### Computed values for crystals that contain phosphorus: minimum optical phonon frequency and band gap

For 7 crystals that contain phosphorus we have calculated the minimum optical phonon frequency and band gap with r2SCAN, using GPAW, and the results are collected in the following table.

| crystal | structure | min. optical phonon at Γ (cm⁻¹) | band gap (eV) |
|---|---|---|---|
| Al2AsP | R3m | 96.1 | 1.74 |
| SrP2C | R-3m | 103.1 | 1.19 |
| BaPbPBr | Pmm2 | -37.2 | 0.34 |
| Sc2BeP2S | P-6m2 | 39.2 | 0.74 |
| In4SbAs2P | I-42m | 51.8 | 0.23 |
| KMgP | P4/nmm | 108.0 | 2.32 |
| SrZn2P2 | P-3m1 | 85.7 | 1.10 |

A higher minimum optical phonon frequency mostly goes together with a larger band gap in this table, although some crystals depart from this. Exceptions exist, and SrP2C and Al2AsP provide one. Although SrP2C has the higher minimum optical phonon frequency of the two, 103.1 cm⁻¹ against 96.1 cm⁻¹, its band gap of 1.19 eV is smaller than that of Al2AsP, 1.74 eV. Where a frequency in the table carries a minus sign, the frequency is in fact imaginary. This indicates that the crystal is not stable in the structure used for the calculation.